### Computed values of transverse speed of sound, shear modulus and mean nearest-neighbour distance for crystals of space group P-3m1 that contain iridium

Calculated values of transverse speed of sound, shear modulus and mean nearest-neighbour distance are given below for 10 crystals of space group P-3m1 that contain iridium. All were obtained with MACE-MPA-0 using MACE 0.3.16.

```
crystal   transverse speed of sound (km/s)  shear modulus (GPa)  mean nearest-neighbour distance (Å)
AlIr2Si2                              2.66                   73                               2.4159
Al3RhIr2                              3.05                  107                               2.5986
Al3Rh2Ir                              3.28                  105                               2.5968
Ir2RuSi6                              1.32                   14                               2.4587
Al3Co2Ir                              3.50                  107                               2.4906
Al3CoIr2                              3.06                  104                               2.5423
NiCu3Ir2                              2.46                   82                               2.5694
TiAl3Ir2                              2.52                   60                               2.6275
CuIr                                  2.42                   92                               2.6151
In3Ir2                                1.98                   47                               2.7385
```

For these crystals, the mean nearest-neighbour distance cannot be judged from the transverse speed of sound, as no clear trend is seen.